We start from a table of 6 films that contain oxygen. For each one it gives the electron affinity and maximum atomic spin moment, as calculated with HISS in the unnamed plane-wave code. A relaxation with HSE06 preceded these calculations and provided the crystal structures.

| crystal | crystal structure | film | electron affinity (eV) | max. spin moment of an atom (μB) |
|---|---|---|---|---|
| CoAs2O6(10-11) | P-31m | 6.1 Å | 4.40 | 2.7 |
| Co2As2O7(110) | C2/m | 5.0 Å | 3.84 | 2.7 |
| MoO2(111) | fluorite | 8.5 Å | 3.46 | 1.4 |
| NiMoO4(110) | Cmcm | 9.4 Å | 2.98 | 1.8 |
| Ba2CuP2O8(001) | C2/m | 19.8 Å | 2.69 | 0.8 |
| BaY2NiO5(100) | Immm | 7.5 Å | 1.29 | 1.7 |

Crystals with a larger maximum atomic spin moment mostly have a larger electron affinity as well. Check NiMoO4(110) and MoO2(111) for yourself. NiMoO4(110) has the larger maximum atomic spin moment (1.8 μB, against 1.4 μB for MoO2(111)), yet its electron affinity (2.98 eV) is smaller than that of MoO2(111) (3.46 eV). The largest electron affinity in the table is that of CoAs2O6(10-11), at 4.40 eV. At the other end stands BaY2NiO5(100), with 1.29 eV.